Results for crystals that contain iron: net spin moment per atom and density of states near the Fermi level

With VASP 6.6.1, the net spin moment per atom and density of states near the Fermi level were computed at the SCAN level for 6 crystals that contain iron, which are collected in the following table. Prior to these calculations, all structures were relaxed with PBE.

| crystal | net moment per atom (μB) | DOS within 0.2 eV of the Fermi level (states/eV per atom) |
|---|---|---|
| FeCo2Te4 (C2/m) | 0.368 | 0.4 |
| Fe2Ni3Pt3 (P-4m2) | 1.312 | 0.6 |
| Fe2CoNi2Pt3 (Pmm2) | 1.419 | 0.4 |
| Fe5Pt3 (Im-3m) | 2.107 | 1.0 |
| Fe4Co3Ni (P4/mmm) | 2.306 | 0.8 |
| MnFe4 (I4/mmm) | 2.782 | 0.8 |

- When the table is divided into the 3 crystals that contain cobalt and the rest, mean values of the density of states near the Fermi level of 0.5 states/eV per atom and 0.8 states/eV per atom are found.
- For most crystals in the table, a larger net spin moment per atom is accompanied by a higher density of states near the Fermi level.
- An exception to this tendency is MnFe4: its net spin moment per atom is larger than that of Fe5Pt3 (2.782 μB against 2.107 μB), yet its density of states near the Fermi level is lower (0.8 states/eV per atom against 1.0 states/eV per atom).